For 11 crystals of the NiAs type, we calculated the elastic constant C44, electron–phonon coupling constant and elastic constant C13 with r2SCAN, using the unnamed code. The results are collected in the table that follows.

```
crystal,C44 (GPa),electron–phonon coupling λ,C13 (GPa)
ScS,88.25,0.34,79.6
ScTe,63.07,0.35,60.1
AlRu,124.79,0.34,157.6
AlRh,59.84,0.33,154.9
AlAg,34.44,0.45,64.6
TiAl,87.75,0.79,77.4
NiSb,68.35,0.28,80.9
NbC,75.33,0.97,169.8
ScSe,75.93,0.35,72.6
PdSb,44.62,0.53,82.8
AuSn,25.44,0.55,61.5
```

No crystal here exceeds NbC in electron–phonon coupling constant, which reaches 0.97, and none falls below NiSb, at 0.28. Knowing the elastic constant C44 of a crystal here tells us little about its electron–phonon coupling constant. Compare ScS and TiAl. Their elastic constant C44 hardly differs, at 88.25 GPa and 87.75 GPa, while their electron–phonon coupling constant is clearly apart, at 0.34 and 0.79.